### Density and volume per atom: calculated values for crystals with the spinel structure that contain oxygen

The 12 crystals with the spinel structure that contain oxygen in this table are compared by density and volume per atom. The calculations used MACE-MPA-0+D3(BJ) and were run in MACE 0.3.16. The mean atomic mass follows from the formula of each crystal and therefore does not depend on the calculations.

| crystal | density (g/cm³) | mean atomic mass (u) | volume per atom (Å³) |
|---|---|---|---|
| In2CdO4 | 6.8 | 58.0 | 14.2 |
| Sc2CdO4 | 4.9 | 38.0 | 13.0 |
| MgIn2O4 | 5.9 | 45.4 | 12.9 |
| Sc2ZnO4 | 4.3 | 31.3 | 12.0 |
| Ga2CdO4 | 6.4 | 45.1 | 11.6 |
| MnGa2O4 | 5.5 | 36.9 | 11.1 |
| ZnGa2O4 | 6.0 | 38.4 | 10.6 |
| CdAl2O4 | 5.2 | 32.9 | 10.6 |
| MgGa2O4 | 5.1 | 32.5 | 10.5 |
| ZnAl2O4 | 4.5 | 26.2 | 9.6 |
| Mg2SiO4 | 3.5 | 20.1 | 9.5 |
| MgAl2O4 | 3.6 | 20.3 | 9.5 |

In the series MgAl2O4 9.5 Å³, MgGa2O4 10.5 Å³, MgIn2O4 12.9 Å³, one element is replaced at each step by the next element down its group, and the volume per atom increases every time. As a rule, a larger volume per atom goes with a higher mean atomic mass, though not in every case. Sc2ZnO4 and ZnGa2O4 run against this tendency. Although the volume per atom of Sc2ZnO4 is larger, 12.0 Å³ as against 10.6 Å³, its mean atomic mass (31.3 u) is lower than that of ZnGa2O4 (38.4 u). In the same way, the mean atomic mass of Sc2CdO4 (38.0 u) is lower than that of Ga2CdO4 (45.1 u), even though Sc2CdO4 has the larger volume per atom of the two (13.0 Å³ and 11.6 Å³ respectively). Averaged over the 3 crystals that contain aluminium, the volume per atom is 9.9 Å³, compared with 11.7 Å³ for the rest.